Crystals with the bcc structure, with calculated density and volume per atom

The following 7 crystals with the bcc structure were calculated with PBE0 in the unnamed plane-wave code, and the table reports their density and volume per atom.

| crystal | density (g/cm³) | volume per atom (Å³) |
|---|---|---|
| Au | 18.53 | 17.6 |
| Ta | 16.35 | 18.4 |
| Hf | 12.86 | 23.1 |
| Al | 2.68 | 16.7 |
| Sr | 2.52 | 57.8 |
| Cs | 1.80 | 122.5 |
| Na | 0.97 | 39.3 |

The density is highest for Au and lowest for Na, with values of 18.53 g/cm³ and 0.97 g/cm³ respectively. Taken as a whole, the entries with a larger volume per atom show a lower density in most cases. One departure concerns Ta and Al. The volume per atom is 18.4 Å³ for Ta and 16.7 Å³ for Al, while the density is 16.35 g/cm³ and 2.68 g/cm³ respectively, so the density of Ta is higher despite the larger volume per atom. Although Ta has the larger volume per atom, it is the denser of the two because its atoms are heavier on average, with a mean atomic mass of 181 u against 27 u for Al. Density is the mean atomic mass divided by the volume per atom, so the heavier atoms account for the difference.